### Crystals that contain tantalum, formation energy, volume per atom and density of states near the Fermi level from calculation

The table lists the calculated formation energy, volume per atom and density of states near the Fermi level of 6 crystals that contain tantalum, obtained with optPBE-vdW in VASP.

```
crystal	formation energy (eV/atom)	volume per atom (Å³)	DOS within 0.2 eV of the Fermi level (states/eV per atom)
Ti2TaSi4Ge2 (C222)	-0.3599	15.19	0.322
TiTa3N2 (P3m1)	-1.0260	13.36	0.443
Ta3VN2 (P3m1)	-0.8641	12.97	0.525
TiTaCu (P4/nmm)	-0.0756	15.88	0.968
Ta3NbN2 (P3m1)	-0.8687	13.71	0.442
Ta3MoN2 (P3m1)	-0.6781	13.39	0.531
```

A larger volume per atom tends to go with a higher formation energy. Although the volume per atom of TiTa3N2 is larger than that of Ta3VN2 (13.36 Å³ against 12.97 Å³), its formation energy is lower (-1.0260 eV/atom against -0.8641 eV/atom).